# Calculated outward shift of the neighbours and defect formation energy for point defects in crystals that contain palladium

Listed are 11 point defects in crystals that contain palladium with their outward shift of the neighbours and defect formation energy, as calculated in UPET 0.3.1 with PET-OMat-S.

| crystal | crystal structure | defect | mean outward shift of neighbours (Å) | defect formation energy (eV) |
|---|---|---|---|---|
| PdSi | Pnma | Pd vacancy, cell of 31 atoms | -0.086 | 0.979 |
| AlPd | CsCl type | Pd vacancy, cell of 31 atoms | -0.071 | -0.033 |
| Ni3Pd | Cu3Au type | Pd-on-Ni antisite, cell of 32 atoms | 0.043 | 0.150 |
| Pd2TeSe3 | P2_1 | Pd-on-Te antisite, cell of 24 atoms | -0.314 | 1.567 |
| NiPdAs | P-62m | Pd vacancy, cell of 26 atoms | -0.019 | 0.407 |
| PdPt2 | I4/mmm | Pt vacancy, cell of 26 atoms | -0.058 | 0.928 |
| Cu2AgPd | P4/mmm | Cu vacancy, cell of 31 atoms | -0.013 | 0.851 |
| CoPd | R-3m | Pd-on-Co antisite, cell of 32 atoms | 0.056 | -0.073 |
| CoPdTe4 | P2/m | Pd-on-Co antisite, −1.6% biaxial strain in the (001) plane, cell of 24 atoms | 0.156 | -0.266 |
| TlPd3 | I4/mmm | Tl-on-Pd antisite (site 3 of 3), cell of 32 atoms | 0.041 | 1.205 |
| Pd2Si | Pnma | Pd-on-Si antisite, cell of 24 atoms | 0.136 | 0.136 |

- On the whole, a larger outward shift of the neighbours went with a lower defect formation energy in this table.
- The Tl-on-Pd antisite in TlPd3 and the Pd vacancy in AlPd did not fit the tendency. The Tl-on-Pd antisite in TlPd3 had the larger outward shift of the neighbours, 0.041 Å against -0.071 Å, and still the higher defect formation energy, 1.205 eV against -0.033 eV.
- In defect formation energy, the table spanned -0.266 eV (the Pd-on-Co antisite in CoPdTe4) to 1.567 eV (the Pd-on-Te antisite in Pd2TeSe3).